# Formation energy and mean nearest-neighbour distance across crystals that contain zinc

The following table covers 15 crystals that contain zinc and gives their formation energy and mean nearest-neighbour distance as calculated with r2SCAN in the unnamed code. We take the mean atomic mass from the formula. It is not a calculation result.

| crystal | formation energy (eV/atom) | mean atomic mass (u) | mean nearest-neighbour distance (Å) |
|---|---|---|---|
| ZnCu2O4 (I4_1/a) | -0.858 | 36.64 | 1.86 |
| ZnCuO2 (P4/mmm) | -1.048 | 40.23 | 2.11 |
| ZnO (P4_2/mnm) | -1.600 | 40.69 | 1.94 |
| ScZnSi (P-6m2) | -0.552 | 46.14 | 2.56 |
| MgZnIn4O8 (F-43m) | -1.944 | 48.35 | 2.07 |
| ZnCdO2 (R-3m) | -1.350 | 52.45 | 2.21 |
| ZnPb2H6 (I4/mmm) | 0.377 | 53.98 | 2.05 |
| BaCaZnN2 (Cmcm) | -0.647 | 54.16 | 2.10 |
| K2ZnCdAs2 (P-6m2) | -0.544 | 67.64 | 2.88 |
| Zn3CdSe4 (Pmm2) | -0.815 | 78.05 | 2.48 |
| Zn2Ag (P6_3/mmc) | -0.029 | 79.54 | 2.62 |
| ZnAl2Te4 (P-42m) | -0.572 | 89.96 | 2.65 |
| ZnAu2SnSe4 (I-42m) | -0.271 | 111.74 | 2.53 |
| ZnCdHg4Se6 (Cm) | -0.429 | 121.16 | 2.58 |
| ZnBi2 (I4/mmm) | 0.222 | 161.11 | 3.02 |

Crystals with a higher formation energy mostly have a higher mean atomic mass as well. Compare ZnPb2H6 and ZnAl2Te4. The formation energy of ZnPb2H6 is higher, 0.377 eV/atom against -0.572 eV/atom, yet its mean atomic mass of 53.98 u is lower than the 89.96 u of ZnAl2Te4. At 0.377 eV/atom, the formation energy of ZnPb2H6 is the highest in the set. MgZnIn4O8 has the lowest, -1.944 eV/atom. Some of these crystals exist only on paper, and calculations of this kind do not show whether all of them can be made.